For 6 crystals of three elements, the maximum atomic spin moments given here were calculated with TPSS, using VASP 6.6.1. Before these calculations, the structures were relaxed with PBE+D3(BJ). The mean atomic mass is included for comparison. It follows from the formula and was not calculated.

```json
[
  {"crystal": "NbVO4 (P-6m2)", "max. spin moment of an atom (μB)": 0.6, "mean atomic mass (u)": 34.64},
  {"crystal": "Nb3MoS8 (P-6m2)", "max. spin moment of an atom (μB)": 0.0, "mean atomic mass (u)": 52.60},
  {"crystal": "TiTeS (P-6m2)", "max. spin moment of an atom (μB)": 0.2, "mean atomic mass (u)": 69.18},
  {"crystal": "NbVSe4 (P-6m2)", "max. spin moment of an atom (μB)": 0.9, "mean atomic mass (u)": 76.62},
  {"crystal": "GdBrO (P4/nmm)", "max. spin moment of an atom (μB)": 6.7, "mean atomic mass (u)": 84.38},
  {"crystal": "MnBi2Te4 (R-3m)", "max. spin moment of an atom (μB)": 4.2, "mean atomic mass (u)": 140.47}
]
```

Of all entries, Nb3MoS8 has the smallest maximum atomic spin moment at 0.0 μB, and GdBrO the largest at 6.7 μB. Where the mean atomic mass is higher, the maximum atomic spin moment is mostly larger as well.

Not every pair follows the pattern. For Nb3MoS8 and NbVO4, the mean atomic masses are 52.60 u and 34.64 u, so Nb3MoS8 has the higher mean atomic mass, yet the maximum atomic spin moments are 0.0 μB and 0.6 μB, and the maximum atomic spin moment of Nb3MoS8 is the smaller one. For the 3 crystals in the table that contain niobium, the mean maximum atomic spin moment comes to 0.5 μB. The remaining crystals have a mean of 3.7 μB.